## Calculated formation energy, volume per atom and band gap for crystals that contain sulfur

Here, 9 crystals that contain sulfur are listed with their formation energy, volume per atom and band gap. Each value was computed with HSE06 in the unnamed code.

```
crystal            formation energy (eV/atom)  volume per atom (Å³)  band gap (eV)
Hf5S4 (I4/m)                           -1.195                19.598           0.00
GaCuS2 (I-42d)                         -0.738                18.950           2.15
AlAuS2 (I-42d)                         -0.712                20.902           1.90
Pb2TeS (Pmmm)                          -0.477                30.605           0.67
GaAg2BSe2S2 (C2)                       -0.423                20.409           2.31
InS (rock salt)                        -0.420                22.338           0.00
FeCu3Se2S2 (Cmm2)                      -0.296                20.793           0.00
SnSeS (P4/mbm)                         -0.163                24.120           0.00
Cu4SeC4S3N4 (R3m)                       0.133                18.552           3.40
```

I could not find a clear trend between the formation energy and the volume per atom in this table. The mean formation energy differs between two groups. It is -0.187 eV/atom for the 4 crystals that contain selenium. It is -0.708 eV/atom for the others. The highest formation energy in the table belongs to Cu4SeC4S3N4 (0.133 eV/atom). The lowest formation energy belongs to Hf5S4 (-1.195 eV/atom).

We should keep one limit in mind. These calculations cannot tell whether each crystal can actually be made. Some are only known on paper.